# Crystals of four elements: mean nearest-neighbour distance and formation energy

For 8 crystals of four elements, the mean nearest-neighbour distance and formation energy were calculated with PBE, using VASP, and are listed in the table.

```
crystal      structure  mean nearest-neighbour distance (Å)  formation energy (eV/atom)
NbInSn2O6         Amm2                               2.0104                      -1.791
HfTi4Ta5Si6       Amm2                               2.6004                      -0.679
AlGa2As2N        I-4m2                               2.2752                      -0.177
NbFePb2O6         Amm2                               2.0398                      -1.719
Ti3Nb3Al2C4      P-3m1                               2.2709                      -0.723
YCoIrSi2         I-4m2                               2.4956                      -0.959
VGaPb2O6        P4/mmm                               2.0711                      -1.649
Zr2Hf2CN3         Cmmm                               2.2886                      -1.604
```

On the whole, the formation energy and the mean nearest-neighbour distance rise together: a higher formation energy mostly goes with a larger mean nearest-neighbour distance. One exception is AlGa2As2N. Its formation energy of -0.177 eV/atom is higher than the -0.959 eV/atom of YCoIrSi2, but its mean nearest-neighbour distance, 2.2752 Å, is smaller than that of YCoIrSi2, 2.4956 Å. The highest formation energy in the table belongs to AlGa2As2N, at -0.177 eV/atom, and the lowest to NbInSn2O6, at -1.791 eV/atom.